Crystals that contain caesium: band gaps

For 7 crystals that contain caesium, the band gaps were calculated with HSE06+D3(BJ) in the unnamed code and are given in the table. The geometries come from a prior relaxation with PBE. No calculation lies behind the mean atomic mass. The formula fixes it.

| crystal | structure | mean atomic mass (u) | band gap (eV) |
|---|---|---|---|
| CsCuAuI3 | Ama2 | 129 | 2.2 |
| CsCuAuCl3 | Ama2 | 83 | 2.4 |
| CsHgF3 | cubic perovskite | 78 | 2.5 |
| Cs4PtIrF12 | P-3m1 | 64 | 2.2 |
| Cs4PtRhF12 | P-3m1 | 59 | 2.4 |
| Cs4PtRuF12 | P-3m1 | 59 | 0.0 |
| Cs2LiYCl6 | Fm-3m | 57 | 6.4 |

In this table, mean atomic mass and band gap show no clear relation.